## Table of band gap, work function, mean nearest-neighbour distance and surface energy for films that contain lithium

19 films that contain lithium. Columns: band gap, work function, mean nearest-neighbour distance and surface energy. Values calculated with PBEsol, run in VASP 6.6.1.

| crystal | crystal structure | film | band gap (eV) | work function (eV) | mean nearest-neighbour distance (Å) | surface energy (J/m²) |
|---|---|---|---|---|---|---|
| LiMg(110) | CsCl type | 4.8 Å | 0.0 | 3.2 | 3.0338 | 0.7 |
| Li2SnPb(110) | Heusler | 5.0 Å | 0.0 | 3.3 | 2.9470 | 0.5 |
| LiMnAs(100) | P4/nmm | 7.6 Å | 0.0 | 3.3 | 2.3890 | 0.9 |
| LiLu2Pt(110) | Heusler | 4.8 Å | 0.0 | 3.4 | 2.7809 | 1.1 |
| LiPd(11-20) | WC type | 6.9 Å | 0.0 | 3.5 | 2.5798 | 1.3 |
| LiLaSb2(100) | P4/nmm | 4.3 Å | 0.0 | 3.9 | 2.7990 | 0.9 |
| Li2GaIr(110) | F-43m | 10.5 Å | 0.0 | 3.9 | 2.5042 | 1.2 |
| LiMgPtSn(110) | F-43m | 6.8 Å | 0.0 | 4.0 | 2.7008 | 1.0 |
| LiGaPd2(110) | Heusler | 6.3 Å | 0.0 | 4.1 | 2.5164 | 1.2 |
| LiBi2(010) | Cmcm | 7.6 Å | 0.0 | 4.1 | 3.0069 | 0.5 |
| LiPd2Bi(110) | Heusler | 6.8 Å | 0.0 | 4.1 | 2.6536 | 0.8 |
| LiRh2As(110) | Heusler | 4.1 Å | 0.0 | 4.2 | 2.5182 | 1.3 |
| LiCdPtSn(110) | F-43m | 6.9 Å | 0.0 | 4.3 | 2.7752 | 0.8 |
| LiCoO2(11-20) | R-3m | 5.6 Å | 0.0 | 4.4 | 1.8686 | 2.3 |
| Li2Pt3B(001) | P4_332 | 8.4 Å | 0.0 | 4.5 | 2.2436 | 1.7 |
| LiAu3(111) | Cu3Au type | 4.6 Å | 0.0 | 4.9 | 2.7944 | 0.9 |
| LiSbTe2(100) | P-42_1m | 3.7 Å | 0.0 | 5.0 | 2.7806 | 0.4 |
| Li2GaPTe(110) | P4/mmm | 5.0 Å | 0.0 | 5.0 | 2.5298 | 0.4 |
| LiC6(10-10) | P6/mmm | 3.7 Å | 0.0 | 6.2 | 1.4663 | 3.9 |

Crystals with a higher surface energy mostly have a smaller mean nearest-neighbour distance. LiLaSb2(100) and Li2GaPTe(110) go against the trend. Surface energy: 0.9 J/m² and 0.4 J/m². Mean nearest-neighbour distance: 2.7990 Å and 2.5298 Å, so the mean nearest-neighbour distance of LiLaSb2(100) is larger.